Calculations with PBEsol+U in the unnamed code gave the band gap, density and mean nearest-neighbour distance of 17 crystals that contain oxygen, which are collected in the table.

| crystal | band gap (eV) | density (g/cm³) | mean nearest-neighbour distance (Å) |
|---|---|---|---|
| SiO2 (P4_2/mnm) | 5.355 | 4.234 | 1.7655 |
| SiO2 (rutile) | 5.354 | 4.234 | 1.7655 |
| CaWO4 (I4_1/amd) | 4.401 | 5.355 | 1.8733 |
| HfO2 (P4_2/mnm) | 3.893 | 9.335 | 2.0836 |
| ZrHf2TiO8 (I-4) | 3.712 | 7.973 | 1.9772 |
| ZrHfTi2O8 (I-4) | 3.462 | 6.447 | 1.8998 |
| Ca2CrWO8 (I-4m2) | 2.817 | 4.326 | 1.8197 |
| ZrTi3O8 (I-42m) | 2.785 | 4.945 | 1.9046 |
| MgAlInO4 (R3m) | 2.577 | 4.876 | 1.9438 |
| ZnAlInO4 (R3m) | 2.114 | 5.728 | 1.9489 |
| La2AlFeO6 (Fm-3m) | 2.104 | 6.702 | 2.0485 |
| MgGeSn2O6 (R3) | 1.897 | 5.833 | 2.0730 |
| ScAuO2 (P6_3/mmc) | 1.874 | 8.401 | 2.0476 |
| MgTi2GeO6 (R3) | 1.780 | 4.376 | 1.9443 |
| TiTa2NbO8 (C2/m) | 0.000 | 7.611 | 2.0059 |
| TaPb2BiO6 (P4/mmm) | 0.000 | 9.967 | 2.2218 |
| V4N3O (Pm-3m) | 0.000 | 6.301 | 2.0507 |

As a tendency, the crystals whose mean nearest-neighbour distance is larger also show a higher density. MgGeSn2O6 and ZrHf2TiO8 do not follow the tendency. The mean nearest-neighbour distance is 2.0730 Å for MgGeSn2O6 and 1.9772 Å for ZrHf2TiO8, so larger for MgGeSn2O6, while the density of MgGeSn2O6 (5.833 g/cm³) is lower than that of ZrHf2TiO8 (7.973 g/cm³). Of the crystals listed, 3 contain hafnium. Their mean density is 7.918 g/cm³, while that of the others is 5.921 g/cm³. With a mean nearest-neighbour distance of 2.0836 Å, HfO2 is close to MgGeSn2O6 (2.0730 Å). The density of the two is nonetheless quite different, 9.335 g/cm³ for HfO2 and 5.833 g/cm³ for MgGeSn2O6.